Effective electron mass and band gap of crystals that contain tin

This table covers 8 crystals that contain tin. Their effective electron mass and band gap were calculated with r2SCAN using VASP. Relaxed structures served as input, obtained beforehand with rVV10.

```
crystal,electron mass (mₑ),band gap (eV)
GeSnTeSe (R3m),0.23,0.62
ScGeSnSbSe2S3 (P3m1),0.67,0.70
Sn4TeSeS2 (Pm),0.38,0.73
Ge2SnPbSe4 (Pm),0.37,0.96
CdSnO2 (P4mm),0.42,0.97
MgGeSn2O4 (Pm),0.40,1.35
MgSn3O4 (Amm2),0.34,1.36
MgGe2SnO4 (Amm2),0.52,1.57
```

Between GeSnTeSe, at 0.23 mₑ, and ScGeSnSbSe2S3, at 0.67 mₑ, lie all other effective electron masses of the table. No clear relation between effective electron mass and band gap appears in this table. Some of these crystals exist only on paper, and calculations like these do not tell whether all of them can be made.